The table lists surface energy and mean nearest-neighbour distance for 17 films with (111) faces. We compute every value with PBEsol, running the unnamed code.

```
crystal       crystal structure    film  surface energy (J/m²)  mean nearest-neighbour distance (Å)
Cu2O(111)                 Pn-3m   4.9 Å                  0.920                                 1.82
Ag2O(111)                 Pn-3m   5.4 Å                  0.616                                 2.05
CoSi2(111)             fluorite  12.3 Å                  1.711                                 2.28
Mg2C(111)          antifluorite  18.8 Å                  0.958                                 2.35
Co(111)                   Fd-3m   9.4 Å                  2.809                                 2.35
PtS2(111)                  Pa-3  10.1 Å                  0.466                                 2.37
TiCo3(111)           Cu3Au type   4.1 Å                  2.608                                 2.40
Sc6In2O(111)              Fm-3m  20.5 Å                  1.385                                 2.40
W(111)                      bcc   4.6 Å                  3.859                                 2.48
TaCo3(111)           Cu3Au type  10.4 Å                  3.105                                 2.49
Ga2Au(111)         antifluorite  14.1 Å                  0.789                                 2.62
HfRh3(111)           Cu3Au type  11.2 Å                  2.449                                 2.70
MnPt3(111)           Cu3Au type  11.2 Å                  2.006                                 2.71
CeAl3(111)           Cu3Au type   5.0 Å                  1.341                                 2.85
Ag(111)                     fcc  16.4 Å                  1.005                                 2.86
Cs2SnI6(111)              Fm-3m   6.7 Å                  0.060                                 3.09
Sn(111)                     fcc  11.2 Å                  0.393                                 3.28
```

W(111) has the highest surface energy in the table, 3.859 J/m², and Cs2SnI6(111) has the lowest, 0.060 J/m². We find no clear link between mean nearest-neighbour distance and surface energy across this table. For Co(111) we find a mean nearest-neighbour distance of 2.35 Å and a surface energy of 2.809 J/m². For PtS2(111) the mean nearest-neighbour distance is about the same, 2.37 Å, but the surface energy is clearly different, 0.466 J/m². Among these crystals, 4 contain cobalt. Their surface energy averages 2.558 J/m², compared with 1.250 J/m² for the others.